On the volume per atom and density of crystals of space group Cmmm

The following table lists 20 crystals of space group Cmmm together with their volume per atom and density, values that were obtained from PBE calculations carried out in the unnamed code. The mean atomic mass listed in the table is not a result of the calculations but follows directly from the chemical formula.

| crystal | mean atomic mass (u) | volume per atom (Å³) | density (g/cm³) |
|---|---|---|---|
| WMo5 | 110.60 | 15.9 | 11.6 |
| W3MoGe8 | 102.38 | 15.4 | 11.0 |
| ScSbTe3 | 109.90 | 40.4 | 4.5 |
| Ti2P2Te | 57.06 | 18.7 | 5.1 |
| Si5Te | 44.67 | 21.7 | 3.4 |
| SrRhB3 | 44.59 | 14.3 | 5.2 |
| Ga2GeTeSe | 83.73 | 32.7 | 4.3 |
| Nb3N | 73.18 | 17.2 | 7.1 |
| Cd3O | 88.31 | 22.9 | 6.4 |
| MoS2 | 53.36 | 20.3 | 4.4 |
| SiGe6 | 66.27 | 20.2 | 5.5 |
| SnH2 | 40.24 | 18.9 | 3.5 |
| B2Se | 33.53 | 11.5 | 4.8 |
| GaIr3 | 161.60 | 14.5 | 18.5 |
| Sr5AlO2 | 62.14 | 27.4 | 3.8 |
| ZrAl3N4 | 28.52 | 9.6 | 4.9 |
| NiO5 | 23.11 | 11.5 | 3.3 |
| Co | 58.93 | 13.0 | 7.5 |
| HfF5 | 45.58 | 19.7 | 3.8 |
| ZnPd4F3 | 68.51 | 15.0 | 7.6 |

In most cases, a crystal whose density is higher than that of another also has the higher mean atomic mass of the two, though some pairs depart from this pattern. The comparison between Co and ScSbTe3 does not fit this picture. The density of Co is 7.5 g/cm³, higher than the 4.5 g/cm³ of ScSbTe3, but the mean atomic mass of Co is lower, at 58.93 u compared with 109.90 u. The volume per atom of ScSbTe3, 40.4 Å³, exceeds that of Co, 13.0 Å³, by enough to make ScSbTe3 the less dense crystal, even though its atoms are heavier on average.